Sheets that contain bromine: layer spacing and band gap

Here are the layer spacing and band gap for 6 sheets that contain bromine. All values were calculated with r2SCAN+D3(BJ), using the unnamed plane-wave code.

| crystal | form | layer spacing (Å) | band gap (eV) |
|---|---|---|---|
| Ca2CuBr2O2 | 2 layers | 8.6202 | 0.000 |
| YBr | 3 layers | 9.9918 | 0.000 |
| BiBrO | 2 layers | 8.2685 | 2.675 |
| CdBr2 | turned 180°, Br over Br | 7.0022 | 3.806 |
| TiPBr | 5 layers | 6.0914 | 0.000 |
| AuBr | 2 layers | 6.3037 | 2.065 |

Knowing the layer spacing of one of these crystals doesn't tell you much about its band gap.